Calculated maximum atomic spin moments for crystals that contain oxygen

Below are 9 crystals that contain oxygen. Their maximum atomic spin moments come from r2SCAN calculations carried out in VASP 6.6.1. Each crystal structure had been relaxed with PBE+U beforehand. Only the mean atomic mass is taken from the formula. The other values are calculated.

```
crystal	max. spin moment of an atom (μB)	mean atomic mass (u)
Ba2V2AgO6 (I4/mmm)	1.96	52.8
La3Co2PbO8 (Amm2)	2.48	62.1
V2InAgO6 (Cmcm)	1.05	42.1
Fe2P3O10 (P2_1/m)	3.99	24.3
NaCrSiO4 (P2_13)	2.78	23.9
LiTiFeO4 (Imma)	4.09	24.9
Sr2LaCr3O8 (P4/mmm)	2.70	42.7
Ti4Cr2Ag3O13 (C2/m)	2.62	37.6
V2CdHgO7 (Ima2)	0.00	47.9
```

Of all entries, LiTiFeO4 has the largest maximum atomic spin moment (4.09 μB) and V2CdHgO7 has the smallest (0.00 μB). The maximum atomic spin moment and the mean atomic mass tend to move in opposite directions: a larger maximum atomic spin moment usually means a lower mean atomic mass. For La3Co2PbO8 and V2InAgO6, the maximum atomic spin moment is 2.48 μB and 1.05 μB, and the mean atomic mass is 62.1 u and 42.1 u. Here the crystal with the larger maximum atomic spin moment has the higher mean atomic mass, against the tendency. Another exception is LiTiFeO4 compared with NaCrSiO4. Although LiTiFeO4 has the larger maximum atomic spin moment, 4.09 μB against 2.78 μB for NaCrSiO4, it has a higher mean atomic mass: 24.9 u against 23.9 u. Averaged over the 3 crystals that contain vanadium, the maximum atomic spin moment is 1.00 μB. For the remaining crystals the mean is 3.11 μB.